Shear modulus, elastic constant C13 and longitudinal speed of sound across a set of crystals of space group I-42m

Below are shear modulus, elastic constant C13 and longitudinal speed of sound for 10 crystals of space group I-42m. Every value is a calculated result. The calculations used PET-OMAD-S and were run in UPET 0.3.1.

| crystal | shear modulus (GPa) | C13 (GPa) | longitudinal speed of sound (km/s) |
|---|---|---|---|
| GaInCu2S4 | 27.56 | 66.80 | 4.94 |
| Al4AsP3 | 40.83 | 60.48 | 6.99 |
| Zn2AlAgSe4 | 23.70 | 51.55 | 4.23 |
| Zn2InAgSe4 | 21.29 | 48.96 | 3.91 |
| Al4SbAs3 | 34.82 | 46.71 | 5.29 |
| GaCd2AgSe4 | 17.24 | 46.18 | 3.66 |
| Ga4Bi2SbP | 24.62 | 38.46 | 3.58 |
| LiZn2InSe4 | 20.17 | 38.27 | 3.85 |
| NaMg2AlTe4 | 9.07 | 26.74 | 3.37 |
| Rb3VO8 | 14.95 | 18.11 | 3.74 |

The elastic constant C13 ranges from 18.11 GPa for Rb3VO8 to 66.80 GPa for GaInCu2S4. In this table, a higher elastic constant C13 tends to go with a higher longitudinal speed of sound. The tendency has exceptions. Zn2AlAgSe4 and Al4SbAs3 are an example of an exception. Although the elastic constant C13 of Zn2AlAgSe4 is higher, at 51.55 GPa against 46.71 GPa, its longitudinal speed of sound is lower, at 4.23 km/s against 5.29 km/s. Al4SbAs3 and GaCd2AgSe4 have nearly the same elastic constant C13, 46.71 GPa and 46.18 GPa. Their longitudinal speed of sound differs clearly, with 5.29 km/s for Al4SbAs3 and 3.66 km/s for GaCd2AgSe4.